**On the minimum direct gap, ionisation energy and electron affinity of films with (110) faces**

Calculations with HSE06@PBE in GPAW were made for 14 films with (110) faces, and the minimum direct gap, ionisation energy and electron affinity obtained from them are listed below. The calculations started from structures that had already been relaxed with r2SCAN.

| crystal | crystal structure | film | minimum direct gap (eV) | ionisation energy (eV) | electron affinity (eV) |
|---|---|---|---|---|---|
| Rb2SiF6(110) | Fm-3m | 9.2 Å | 8.6 | 9.9 | 1.23 |
| RbNaF2(110) | P4/mmm | 10.6 Å | 6.4 | 7.2 | 0.78 |
| SrCl2(110) | fluorite | 7.3 Å | 5.6 | 7.0 | 1.37 |
| Si2N2O(110) | Cmc2_1 | 18.9 Å | 5.5 | 7.7 | 2.38 |
| Na2PtH6(110) | Fm-3m | 10.2 Å | 4.7 | 6.9 | 2.27 |
| Cs2SnCl6(110) | Fm-3m | 3.7 Å | 4.5 | 8.0 | 3.47 |
| Ba2YNbO6(110) | Fm-3m | 6.0 Å | 3.7 | 6.2 | 2.48 |
| ZnSe(110) | zinc blende | 6.0 Å | 2.9 | 6.4 | 3.44 |
| Al2AsP(110) | Pmn2_1 | 6.8 Å | 2.6 | 6.0 | 3.51 |
| AlAs(110) | zinc blende | 12.1 Å | 2.3 | 5.7 | 4.04 |
| Cd3SeS2(110) | Cmc2_1 | 18.8 Å | 2.1 | 6.5 | 4.39 |
| CdSe(110) | zinc blende | 11.0 Å | 2.0 | 6.2 | 4.26 |
| AlSb(110) | zinc blende | 8.7 Å | 1.9 | 5.2 | 3.81 |
| Na3Sb(110) | Fm-3m | 10.7 Å | 0.8 | 3.6 | 2.80 |

As a tendency, the minimum direct gap increased along with the ionisation energy across the table. This did not hold for Cs2SnCl6(110) and SrCl2(110). The ionisation energy of Cs2SnCl6(110) was higher (8.0 eV against 7.0 eV), while its minimum direct gap was smaller (4.5 eV against 5.6 eV). The comparison of Cd3SeS2(110) with Ba2YNbO6(110) gave one more exception. In spite of the higher ionisation energy of Cd3SeS2(110), 6.5 eV compared with 6.2 eV, its minimum direct gap of 2.1 eV was smaller than the 3.7 eV of Ba2YNbO6(110). The ionisation energy ranged from 3.6 eV for Na3Sb(110) to 9.9 eV for Rb2SiF6(110).